Take 13 sulfur-doped crystals. Their substitution energy, maximum gap near the Fermi level and maximum atomic spin moment, as listed below, were obtained from PBE calculations in GPAW.

| crystal | crystal structure | defect | substitution energy (eV) | max. gap near the Fermi level (eV) | max. spin moment of an atom (μB) |
|---|---|---|---|---|---|
| K2PtCl4 | P4/mmm | S-doped, cell of 28 atoms | 1.93 | 1.1 | 0.3 |
| Na3BrO | Pm-3m | S-doped, cell of 40 atoms | 2.11 | 2.1 | 0.1 |
| BaSiN2 | Cmce | S-doped, cell of 32 atoms | 2.16 | 2.7 | 0.0 |
| Na4AgCl5 | Immm | S-doped, cell of 30 atoms | 2.33 | 2.4 | 0.2 |
| Mg2ZnCl6 | – | S-doped, sheet, cell of 27 atoms | 2.63 | 3.5 | 0.4 |
| MgCl2 | P4_2/mnm | S-doped, −1% biaxial strain in the (001) plane, cell of 24 atoms | 2.71 | 3.3 | 0.5 |
| LiBr | I4/mmm | S-doped, +2% biaxial strain in the (001) plane, cell of 32 atoms | 2.74 | 4.1 | 0.4 |
| Li3BrCl2 | P3m1 | S-doped, cell of 48 atoms | 2.88 | 4.2 | 0.4 |
| CsK3Br4 | Im-3m | S-doped, cell of 32 atoms | 2.95 | 2.9 | 0.4 |
| Cs2HfCl6 | Fm-3m | S-doped, cell of 36 atoms | 3.09 | 3.1 | 0.4 |
| Li4BrCl3 | Cmmm | S-doped, cell of 32 atoms | 3.13 | 4.6 | 0.4 |
| KBr | R-3m | S-doped, −2.4% biaxial strain in the (111) plane, cell of 32 atoms | 3.13 | 3.5 | 0.4 |
| BaSrCl2F2 | Imma | S-doped, cell of 24 atoms | 3.27 | 4.1 | 0.4 |

Put the maximum gap near the Fermi level next to the substitution energy. Where the maximum gap near the Fermi level is larger, the substitution energy is mostly higher as well. S-doped Mg2ZnCl6 and S-doped CsK3Br4 break the pattern. The maximum gap near the Fermi level of S-doped Mg2ZnCl6 is larger: 3.5 eV against 2.9 eV. But its substitution energy is lower: 2.63 eV against 2.95 eV. S-doped BaSrCl2F2 has the highest substitution energy here, 3.27 eV. S-doped K2PtCl4 has the lowest, 1.93 eV.

The defects here are neutral. Their energies are for atoms exchanged with the pure elements.